### Survey of Poisson's ratio and longitudinal speed of sound across crystals of space group Cmc2_1

Below are 11 crystals of space group Cmc2_1. For each, the Poisson's ratio and longitudinal speed of sound were calculated with MACE-MPA-0, using MACE 0.3.16.

| crystal | Poisson's ratio | longitudinal speed of sound (km/s) |
|---|---|---|
| ZrTa3Si4 | 0.2735 | 5.6 |
| MgZnCd2O4 | 0.3747 | 5.1 |
| ScIn2N3 | 0.3215 | 5.6 |
| Si3N2O3 | 0.3111 | 10.2 |
| Ba2MgAs2 | 0.2661 | 3.6 |
| MgZnCdTeSe2 | 0.3204 | 3.8 |
| Li2SnO3 | 0.2863 | 4.7 |
| Sc2HfO5 | 0.3105 | 6.8 |
| WMo2N3 | 0.2830 | 7.9 |
| Zn3TeO2 | 0.3517 | 4.4 |
| Zn2CdTe3 | 0.3163 | 3.5 |

The longitudinal speed of sound spans a range from 3.5 km/s for Zn2CdTe3 to 10.2 km/s for Si3N2O3. The table gives no sign of a clear link between the longitudinal speed of sound and the Poisson's ratio. We may divide the table into two groups. The 3 crystals that contain nitrogen have a mean longitudinal speed of sound of 7.9 km/s. The others have one of 4.7 km/s.